Density of states near the Fermi level and work function across films with (11-20) faces

The table lists the density of states near the Fermi level and work function of 14 films with (11-20) faces, all calculated with PBEsol in SIESTA. The crystal structures rest on a relaxation with r2SCAN, carried out before the present calculations.

```
crystal,crystal structure,film,DOS within 0.2 eV of the Fermi level (states/eV per atom),work function (eV)
V2SiC(11-20),R-3m,7.2 Å,0.909,3.8
ScAuSi(11-20),P-6m2,8.4 Å,0.534,4.0
TiNbC2(11-20),R-3m,9.3 Å,0.372,3.6
AgSnBi(11-20),R-3m,9.0 Å,0.453,4.3
Ba2N(11-20),R-3m,5.9 Å,0.565,0.5
NiS(11-20),R3m,9.4 Å,0.543,5.4
Nb2PC(11-20),P6_3/mmc,8.2 Å,0.631,3.9
TiV2C2(11-20),R-3m,8.8 Å,0.607,3.3
ScIn3C3(11-20),P-6m2,9.5 Å,0.370,3.4
Al3Ni2(11-20),P-3m1,4.0 Å,0.698,4.4
Co2NiSi6(11-20),P-3m1,7.5 Å,0.548,4.9
AlCu(11-20),WC type,8.3 Å,0.355,4.0
BaHfAs2(11-20),R-3m,10.0 Å,0.262,3.1
RuO3(11-20),P6_322,9.4 Å,0.497,6.4
```

In this set, the work function does not follow the density of states near the Fermi level in any recognizable way. Averaged over the 3 crystals that contain silicon, the density of states near the Fermi level comes to 0.664 states/eV per atom, compared with 0.487 states/eV per atom for the rest. At the top of the range in density of states near the Fermi level stands V2SiC(11-20) with 0.909 states/eV per atom. At the bottom stands BaHfAs2(11-20) with 0.262 states/eV per atom.